We calculated the density of states near the Fermi level and maximum atomic spin moment of 12 point defects in crystals that contain cobalt with PBE, using VASP. The values are collected below. Structure relaxation was done earlier, with PBEsol.

```json
[
  {"crystal": "NbCo4W", "crystal structure": "F-43m", "defect": "Fe-doped, cell of 24 atoms", "DOS within 0.4 eV of the Fermi level (states/eV per atom)": 1.515, "max. spin moment of an atom (μB)": 2.51},
  {"crystal": "CoRh", "crystal structure": "WC type", "defect": "12.5% Ni, +2% biaxial strain in the (0001) plane", "DOS within 0.4 eV of the Fermi level (states/eV per atom)": 1.237, "max. spin moment of an atom (μB)": 1.93},
  {"crystal": "Al2Co3Ir3", "crystal structure": "P-6m2", "defect": "16.7% Ni", "DOS within 0.4 eV of the Fermi level (states/eV per atom)": 1.199, "max. spin moment of an atom (μB)": 1.22},
  {"crystal": "CoNiPd2", "crystal structure": "Pmm2", "defect": "25% Fe", "DOS within 0.4 eV of the Fermi level (states/eV per atom)": 1.125, "max. spin moment of an atom (μB)": 3.00},
  {"crystal": "Co", "crystal structure": "fcc", "defect": "Ni-doped, cell of 27 atoms", "DOS within 0.4 eV of the Fermi level (states/eV per atom)": 1.112, "max. spin moment of an atom (μB)": 1.65},
  {"crystal": "Co2NiCu", "crystal structure": "Pmm2", "defect": "25% Pt", "DOS within 0.4 eV of the Fermi level (states/eV per atom)": 1.096, "max. spin moment of an atom (μB)": 1.68},
  {"crystal": "FeCo2", "crystal structure": "P-3m1", "defect": "25% Pt", "DOS within 0.4 eV of the Fermi level (states/eV per atom)": 1.069, "max. spin moment of an atom (μB)": 2.46},
  {"crystal": "La2Co3", "crystal structure": "Cmce", "defect": "16.7% Fe", "DOS within 0.4 eV of the Fermi level (states/eV per atom)": 1.067, "max. spin moment of an atom (μB)": 1.81},
  {"crystal": "Fe3Co2Ni3", "crystal structure": "P-4m2", "defect": "16.7% Zn", "DOS within 0.4 eV of the Fermi level (states/eV per atom)": 0.885, "max. spin moment of an atom (μB)": 2.63},
  {"crystal": "Cd2Co3Ni3N2", "crystal structure": "Pmmm", "defect": "25% O", "DOS within 0.4 eV of the Fermi level (states/eV per atom)": 0.823, "max. spin moment of an atom (μB)": 1.11},
  {"crystal": "NbFeCo3Cu3", "crystal structure": "P-4m2", "defect": "8.33% Zn", "DOS within 0.4 eV of the Fermi level (states/eV per atom)": 0.810, "max. spin moment of an atom (μB)": 2.79},
  {"crystal": "MnGaCo2", "crystal structure": "Heusler", "defect": "Ti-doped, cell of 32 atoms", "DOS within 0.4 eV of the Fermi level (states/eV per atom)": 0.551, "max. spin moment of an atom (μB)": 2.73}
]
```

Across the table the maximum atomic spin moment ranges from 1.11 μB for Cd2Co3Ni3N2 with 25% O to 3.00 μB for CoNiPd2 with 25% Fe. In this set, the maximum atomic spin moment does not follow the density of states near the Fermi level in any clear way.